Results on elastic constant C12, shear modulus and mean nearest-neighbour distance for crystals of space group R-3m

So far, 7 crystals of space group R-3m have been calculated with optB88-vdW in CP2K, and their elastic constant C12, shear modulus and mean nearest-neighbour distance are listed in the table.

```
crystal,C12 (GPa),shear modulus (GPa),mean nearest-neighbour distance (Å)
SiGe,35.0,55.4,2.395
GaAgO2,83.1,44.8,2.052
CsLaTe2,14.5,15.5,3.413
SiC,69.0,168.2,1.773
Sc2Te2Se,21.3,20.1,2.840
As2Te2Se,21.1,21.5,2.865
LiAlS2,39.1,48.5,2.481
```

Ranked by mean nearest-neighbour distance, CsLaTe2 stands at the top with 3.413 Å and SiC at the bottom with 1.773 Å. As a rule, a larger mean nearest-neighbour distance goes along with a lower elastic constant C12 in this table. Against this trend, GaAgO2 has a larger mean nearest-neighbour distance than SiC (2.052 Å and 1.773 Å), but its elastic constant C12 of 83.1 GPa is higher than the 69.0 GPa of SiC.